For 11 films that contain nitrogen, the table gives the electron affinity, ionisation energy and minimum direct gap as calculated with PBE in Quantum ESPRESSO 7.5.

| crystal | crystal structure | film | electron affinity (eV) | ionisation energy (eV) | minimum direct gap (eV) |
|---|---|---|---|---|---|
| GaAlN2(100) | Pca2_1 | 8.2 Å | 3.604 | 5.6 | 2.127 |
| LiSi2N3(110) | Cmc2_1 | 13.8 Å | 1.829 | 5.5 | 3.908 |
| Ga3AlN4(11-20) | P3m1 | 4.8 Å | 4.159 | 5.5 | 1.352 |
| ZnSiN2(11-20) | R-3m | 5.7 Å | 4.263 | 5.4 | 1.135 |
| GaIn2N3(100) | I-4m2 | 6.9 Å | 4.732 | 5.4 | 0.626 |
| Ga2AsN(11-20) | P3m1 | 3.6 Å | 3.256 | 5.3 | 2.007 |
| Al2Ga2SbP2N(11-20) | – | 8 Å, N at the surface | 3.952 | 5.2 | 1.307 |
| Sc2AlInN4(11-20) | P3m1 | 3.5 Å | 2.710 | 4.5 | 1.755 |
| YScInN3(010) | Imm2 | 9.5 Å | 2.602 | 3.9 | 1.447 |
| La2YSc3In3N9(010) | – | 7 Å, La at the surface | 2.123 | 3.4 | 1.474 |
| YAlN2(11-20) | R3m | 3.4 Å | 1.991 | 3.3 | 1.458 |

At the top of the range for minimum direct gap stands LiSi2N3(110) with 3.908 eV. At the bottom stands GaIn2N3(100) with 0.626 eV. Most crystals that have a larger electron affinity show a smaller minimum direct gap. One departure is seen for GaAlN2(100), whose electron affinity of 3.604 eV is larger than the 1.991 eV of YAlN2(11-20), while its minimum direct gap of 2.127 eV is larger than the 1.458 eV of YAlN2(11-20).